Calculated volume per atom and minimum direct gap for crystals of space group Cmcm

The 14 crystals of space group Cmcm in this table are compared by volume per atom and minimum direct gap. The calculations used r2SCAN and were run in VASP.

```
crystal	volume per atom (Å³)	minimum direct gap (eV)
CaCo2O4	9.489	0.880
K2CuSb	32.492	1.496
Al2O3	8.147	5.611
Ag2SiO3	14.285	1.300
CsLuCdSe3	31.370	2.668
SrSnO3	13.309	3.097
AgBr	23.214	2.094
Y2HfO5	15.423	4.895
Li2CrO4	10.669	2.543
CsAgCl2	29.995	3.196
SiO2	18.597	6.180
NaBF4	11.416	9.482
InCl	29.414	1.529
CuAgSe	20.052	0.188
```

Here the volume per atom and the minimum direct gap do not vary together in any recognizable way. Of the crystals in the table, 7 contain oxygen. Their mean volume per atom is 12.846 Å³, against 25.422 Å³ for the remaining crystals. The volume per atom ranges from 8.147 Å³ for Al2O3 to 32.492 Å³ for K2CuSb.